# Results for point defects in crystals that contain oxygen: distance to the site's neighbours and change in volume per atom

Each of the 20 point defects in crystals that contain oxygen below was calculated with r2SCAN in the unnamed code, and the table gives the resulting distance to the site's neighbours and change in volume per atom.

```
crystal     crystal structure                                                              defect  mean distance to neighbours (Å)  change in volume (%)
Ti5Ge3O              P6_3/mcm                                          Mn-doped, cell of 36 atoms                            2.549                -1.329
Y2O3                    P-3m1                                          Ti-doped, cell of 45 atoms                            2.377                -0.684
ScZnAlO4                  R3m  Li-doped, −3% biaxial strain in the (0001) plane, cell of 28 atoms                            1.949                -0.470
BiVO4                I4_1/amd                                          Ti-doped, cell of 36 atoms                            1.816                -0.467
ZrHfCO                    R3m                                           N-doped, cell of 28 atoms                            2.328                -0.131
Ti4O5                    I4/m                                           N-doped, cell of 36 atoms                            2.032                -0.037
Ca3SnO                  Pm-3m                                                            12.5% Bi                            3.451                 0.082
SrRu2O6                 P-31m                                           N-doped, cell of 27 atoms                            1.802                 0.088
Y2CO                     R-3m                                           N-doped, cell of 28 atoms                            2.474                 0.195
Ta2O5                    Pmmn                                                            6.25% Lu                            2.181                 0.577
InCuO2                   R-3m                                          Sn-doped, cell of 28 atoms                            2.108                 0.847
Bi2TeO2                I4/mmm                                                            5.56% Sb                            2.126                 0.863
MgZnO2                 P4/mmm                                          Al-doped, cell of 32 atoms                            1.985                 1.268
Ag2SO3                 P2_1/c                                          Sb-doped, cell of 48 atoms                            1.934                 1.327
Cd2Ag3BiO6               C2/m                                           S-doped, cell of 36 atoms                            2.488                 2.092
CaNi3O4                 Pm-3n                                           P-doped, cell of 32 atoms                            2.061                 4.158
SiO2                 P4_2/mnm                                          As-doped, cell of 24 atoms                            1.923                 4.618
MnO                      R-3m                                          Cl-doped, cell of 28 atoms                            2.490                 4.699
Mg3Zn2O5               I4/mmm                                          Bi-doped, cell of 50 atoms                            2.314                 5.082
AlHO2                    Pa-3                                           P-doped, cell of 32 atoms                            1.770                14.023
```

In this table the distance to the site's neighbours and the change in volume per atom show no clear relation. The largest change in volume per atom in the set belongs to P-doped AlHO2 at 14.023 %, the smallest to Mn-doped Ti5Ge3O at -1.329 %.